# Crystals of 5 elements: net spin moment per atom, mean nearest-neighbour distance and band gap

For 8 crystals of 5 elements, I give the net spin moment per atom, mean nearest-neighbour distance and band gap below. These are calculated values, obtained with PBEsol as implemented in VASP 6.6.1. Mean atomic masses come from the chemical formulas and are not part of the computed results.

```
crystal,structure,net moment per atom (μB),mean nearest-neighbour distance (Å),band gap (eV),mean atomic mass (u)
Tl2Fe2Ni2TeS3,C2,0.410,2.42,0.0,86.2
ZrHfVGeO8,I-4,0.083,1.85,0.0,43.4
Ba2Fe2Se2OF2,I4/mmm,0.876,2.43,0.0,66.5
MnFe3CoNiPt2,Amm2,1.795,2.53,0.0,91.3
SrCaHfIrO6,I-4,0.088,2.10,0.0,59.4
TiNbVWO8,Pmmm,0.188,1.97,0.0,42.0
VNi2Pd3Si2Ge,Pm,0.159,2.38,0.0,68.5
Mg2TiMnPt2O8,C2/m,0.297,1.95,0.0,47.8
```

Where the mean nearest-neighbour distance is larger, the mean atomic mass is usually higher too. I note an exception in Ba2Fe2Se2OF2 and Tl2Fe2Ni2TeS3. The mean nearest-neighbour distance is 2.43 Å for Ba2Fe2Se2OF2 and 2.42 Å for Tl2Fe2Ni2TeS3, and the mean atomic mass is 66.5 u and 86.2 u, so the mean atomic mass of Ba2Fe2Se2OF2 is lower. Of all entries, MnFe3CoNiPt2 shows the largest mean nearest-neighbour distance, 2.53 Å. At the other end is ZrHfVGeO8, with 1.85 Å.

Whether each crystal here can actually be made is beyond what these calculations show. Some exist only on paper.